## Calculated density of states near the Fermi level, mean nearest-neighbour distance and formation energy of crystals of space group Pmmn

The density of states near the Fermi level, mean nearest-neighbour distance and formation energy of 9 crystals of space group Pmmn are given below. These values come from calculations with LDA in VASP.

```
crystal  DOS within 0.2 eV of the Fermi level (states/eV per atom)  mean nearest-neighbour distance (Å)  formation energy (eV/atom)
MgSn                                                          0.47                                2.995                     -0.1198
Ag2PdSn                                                       0.33                                2.768                     -0.2190
ZrHfSi2                                                       0.40                                2.685                     -0.5933
ZrTiSi2                                                       0.39                                2.589                     -0.6459
Cu3Sn                                                         0.26                                2.566                     -0.0124
Zr2CN                                                         0.21                                2.281                     -1.6052
Hf2CN                                                         0.19                                2.244                     -1.6865
Nb2CN                                                         0.41                                2.176                     -1.0472
Ti2CN                                                         0.28                                2.100                     -1.5940
```

The mean nearest-neighbour distance and the formation energy go roughly hand in hand here. A larger mean nearest-neighbour distance generally comes with a higher formation energy. An example against the trend is Ag2PdSn compared with Cu3Sn. With 2.768 Å against 2.566 Å, Ag2PdSn has the larger mean nearest-neighbour distance. Its formation energy, however, is lower: -0.2190 eV/atom against -0.0124 eV/atom. The largest mean nearest-neighbour distance in the table belongs to MgSn, at 2.995 Å. The smallest belongs to Ti2CN, at 2.100 Å.